Band gap and effective electron mass of crystals that contain caesium

I ran LDA calculations in GPAW for 13 crystals that contain caesium. The table gives their band gap and effective electron mass. The crystal structures had been relaxed beforehand with PBE, a different method from the one used here. The mean atomic mass was not calculated. It is read off from the formula of each crystal.

```
crystal                    mean atomic mass (u)  band gap (eV)  electron mass (mₑ)
Cs2Sn2Br3Cl3 (Amm2)                          85          0.983               0.190
Cs2SnPbBr3Cl3 (Pm)                           94          1.277               0.210
Cs2Pb2Br3Cl3 (Amm2)                         103          1.820               0.239
Cs2O (R-3m)                                  94          0.421               0.352
Cs2Au2I3Cl3 (Fmm2)                          115          0.977               0.390
CsRbLi4Cl6 (C2/m)                            38          4.769               0.420
CsRbHgPdI6 (I-4m2)                          129          0.781               0.437
CsCaF3 (cubic perovskite)                    46          6.544               0.447
Cs2CdClF3 (Immm)                             67          3.219               0.495
Cs2CdCl2F2 (I4/mmm)                          70          3.096               0.509
Cs2CdCl3F (I4mm)                             72          2.971               0.512
Cs2AgAuI3Cl3 (Fmm2)                         106          0.873               0.536
CsScWMoO8 (P3m1)                             49          3.690               1.221
```

CsCaF3 comes out with the largest band gap, 6.544 eV. At the other end is Cs2O, with 0.421 eV. Mean atomic mass and band gap mostly move in opposite directions. Where the mean atomic mass is higher, the band gap is usually smaller.

Against this, Cs2Au2I3Cl3 has a higher mean atomic mass than Cs2O (115 u against 94 u). Its band gap, 0.977 eV, is larger than that of Cs2O, 0.421 eV. The 4 crystals that contain fluorine have a mean band gap of 3.958 eV. The others average 1.732 eV.